The following table gives calculated values of density, elastic constant C12 and longitudinal speed of sound for 13 crystals of space group Pm-3n. All values were obtained with PBEsol in the unnamed plane-wave code.

```json
[
  {"crystal": "Fe3Si", "density (g/cm³)": 7.41, "C12 (GPa)": 100, "longitudinal speed of sound (km/s)": 6.8},
  {"crystal": "V3Cu", "density (g/cm³)": 7.15, "C12 (GPa)": 122, "longitudinal speed of sound (km/s)": 6.6},
  {"crystal": "Nb3Si", "density (g/cm³)": 7.86, "C12 (GPa)": 119, "longitudinal speed of sound (km/s)": 6.4},
  {"crystal": "Mn3Ge", "density (g/cm³)": 8.85, "C12 (GPa)": 175, "longitudinal speed of sound (km/s)": 6.3},
  {"crystal": "RhMo3", "density (g/cm³)": 10.86, "C12 (GPa)": 170, "longitudinal speed of sound (km/s)": 6.3},
  {"crystal": "TiMo3", "density (g/cm³)": 8.98, "C12 (GPa)": 133, "longitudinal speed of sound (km/s)": 6.0},
  {"crystal": "Nb3Ni", "density (g/cm³)": 8.80, "C12 (GPa)": 110, "longitudinal speed of sound (km/s)": 5.9},
  {"crystal": "Nb3Sb", "density (g/cm³)": 9.26, "C12 (GPa)": 113, "longitudinal speed of sound (km/s)": 5.8},
  {"crystal": "AgMo3", "density (g/cm³)": 10.61, "C12 (GPa)": 149, "longitudinal speed of sound (km/s)": 5.6},
  {"crystal": "AlW3", "density (g/cm³)": 15.81, "C12 (GPa)": 134, "longitudinal speed of sound (km/s)": 5.5},
  {"crystal": "GaRe3", "density (g/cm³)": 18.04, "C12 (GPa)": 199, "longitudinal speed of sound (km/s)": 5.0},
  {"crystal": "Ta3Pd", "density (g/cm³)": 15.93, "C12 (GPa)": 121, "longitudinal speed of sound (km/s)": 4.7},
  {"crystal": "Ta3Pt", "density (g/cm³)": 18.10, "C12 (GPa)": 134, "longitudinal speed of sound (km/s)": 4.6}
]
```

The density ranges from 7.15 g/cm³ for V3Cu to 18.10 g/cm³ for Ta3Pt. In general, the longitudinal speed of sound decreases as the density increases, although the correspondence is not strict. RhMo3 departs from this tendency. Its density is higher than that of Nb3Ni (10.86 g/cm³ against 8.80 g/cm³), yet its longitudinal speed of sound is higher (6.3 km/s against 5.9 km/s). The 3 crystals that contain niobium have a mean density of 8.64 g/cm³, compared with 12.17 g/cm³ for the remainder.